# Calculated mean nearest-neighbour distance, Fermi velocity, density of states near the Fermi level and formation energy for crystals with the Heusler structure

This memo reports mean nearest-neighbour distance, Fermi velocity, density of states near the Fermi level and formation energy for 12 crystals with the Heusler structure. All values come from WC calculations in GPAW 26.7.0.

```
crystal,mean nearest-neighbour distance (Å),mean Fermi velocity (×10⁵ m/s),DOS within 0.2 eV of the Fermi level (states/eV per atom),formation energy (eV/atom)
Mg2PdPt,2.7225,7.7,0.4,-0.7767
Mg2ZnPd,2.7643,11.2,0.3,-0.4089
LiMg2Pd,2.7878,8.3,0.4,-0.4582
GaPt2Re,2.6992,2.9,1.2,0.1783
LiGa2Rh,2.6085,8.1,0.4,-0.5685
ZrAlCu2,2.6762,7.1,0.3,-0.3889
GaPt2W,2.7165,4.4,0.8,0.0032
LiIn2Rh,2.7918,9.0,0.4,-0.4518
AlCu2Ru,2.5436,3.6,0.6,-0.0220
BeGaPt2,2.5833,7.3,0.5,-0.5554
TiAlFe2,2.5023,2.1,0.9,-0.4999
LiAl2Rh,2.6020,8.1,0.4,-0.6961
```

At 2.7918 Å, the mean nearest-neighbour distance of LiIn2Rh is the largest in the set. TiAlFe2 has the smallest, 2.5023 Å. The mean nearest-neighbour distance and the Fermi velocity mostly increase together across the table. One exception is GaPt2Re compared with BeGaPt2. Its mean nearest-neighbour distance is larger (2.6992 Å against 2.5833 Å), while its Fermi velocity is lower (2.9 ×10⁵ m/s against 7.3 ×10⁵ m/s).